**Computed band gap and electron affinity for a set of films with (11-20) faces**

For 8 films with (11-20) faces, the band gap and electron affinity were calculated with LDA. The program used was GPAW 26.7.0. The table below shows the results. The crystal structures were relaxed beforehand with a different method, r2SCAN.

| crystal | crystal structure | film | band gap (eV) | electron affinity (eV) |
|---|---|---|---|---|
| Ca2PI(11-20) | R-3m | 4.3 Å | 1.49 | 2.698 |
| GeSn2Te2Se(11-20) | P3m1 | 4.3 Å | 0.91 | 3.894 |
| Ca3SeS2(11-20) | P-6m2 | 4.0 Å | 2.66 | 2.818 |
| RbAsF6(11-20) | R-3 | 3.8 Å | 5.58 | 3.459 |
| Ga3AlAs4(11-20) | P3m1 | 8.0 Å | 1.45 | 3.951 |
| MgBe2As2(11-20) | P-3m1 | 7.5 Å | 1.12 | 4.058 |
| PbTe(11-20) | NiAs type | 13.5 Å | 0.51 | 3.995 |
| GaInAs2(11-20) | P3m1 | 6.2 Å | 0.83 | 4.630 |

The table shows a tendency for the band gap to decrease as the electron affinity increases. Some crystals do not fit this tendency. Compare RbAsF6(11-20) and Ca2PI(11-20). RbAsF6(11-20) has the larger electron affinity, 3.459 eV against 2.698 eV. Its band gap, however, is larger: 5.58 eV against 1.49 eV. The mean electron affinity is 4.024 eV for the 4 crystals that contain arsenic and 3.351 eV for the crystals that do not.